In a series of UPET calculations with PET-MAD-S 1.6, the defect formation energy and maximum shift of a host atom were determined for 8 point defects in crystals that contain silicon, and the table summarizes the outcome.

| crystal | crystal structure | defect | defect formation energy (eV) | max. shift of a host atom (Å) |
|---|---|---|---|---|
| Ba3Al2Si2 | Immm | Si vacancy, cell of 34 atoms | 2.2 | 0.11 |
| LaIrSi3 | I4mm | La interstitial, cell of 26 atoms | 5.5 | 2.24 |
| Si5Ge2 | R3m | Ge vacancy (site 1 of 4), cell of 41 atoms | 3.1 | 2.11 |
| SiC2 | P3m1 | Si-on-C antisite (site 3 of 4), −1.2% biaxial strain in the (0001) plane, cell of 24 atoms | 6.6 | 0.33 |
| Si4SnC5 | I-4m2 | Si-on-C antisite (site 2 of 3), cell of 50 atoms | 3.7 | 0.26 |
| Si5Ge6Sn | Pm | Si vacancy (site 2 of 5), cell of 23 atoms | 2.7 | 0.41 |
| WSiC2 | P3m1 | W vacancy (site 2 of 2), cell of 31 atoms | 2.5 | 0.32 |
| W2Si3Ge | Amm2 | Ge-on-Si antisite (next to 3 Ge, 2 Si and 5 W), cell of 36 atoms | 0.7 | 0.03 |

A general tendency emerges from the data, in that a higher defect formation energy is usually found in crystals with a larger maximum shift of a host atom. One pair that departs from this trend is the Ge vacancy in Si5Ge2 and the Si-on-C antisite in SiC2. Although the maximum shift of a host atom of the Ge vacancy in Si5Ge2 is larger (2.11 Å compared with 0.33 Å), its defect formation energy of 3.1 eV is lower than the 6.6 eV found for the Si-on-C antisite in SiC2. Each defect is taken as neutral, and its energy is counted for atoms exchanged with the pure elements.